We ran PBEsol calculations in VASP 6.6.1 for 7 crystals of space group P-43m. The table shows the resulting volume per atom, Grüneisen parameter and isotopically pure lattice thermal conductivity at 300 K.

\begin{tabular}{lrrr}
\hline
crystal & volume per atom (Å³) & Grüneisen parameter at 300 K & lattice thermal conductivity at 300 K, single isotopes (W/(m K)) \\
\hline
Cd4Te3Se & 32.66 & 0.5 & 4.6 \\
Cd4TeSe3 & 29.68 & 0.5 & 5.3 \\
Ga4AsP3 & 20.71 & 0.7 & 45.5 \\
Be4Te3S & 19.94 & 0.9 & 43.4 \\
Be4TeS3 & 16.02 & 0.9 & 54.8 \\
GaB3P4 & 13.50 & 0.7 & 102.4 \\
Si3C5 & 9.13 & 0.8 & 252.2 \\
\hline
\end{tabular}

Crystals with a larger volume per atom mostly have a lower isotopically pure lattice thermal conductivity at 300 K. Ga4AsP3 breaks the pattern when set beside Be4Te3S. Its volume per atom is larger (20.71 Å³ against 19.94 Å³). Its isotopically pure lattice thermal conductivity at 300 K, however, is higher (45.5 W/(m K) against 43.4 W/(m K)). Among the entries, 4 contain tellurium. Their volume per atom averages 24.57 Å³, while the other crystals average 14.45 Å³.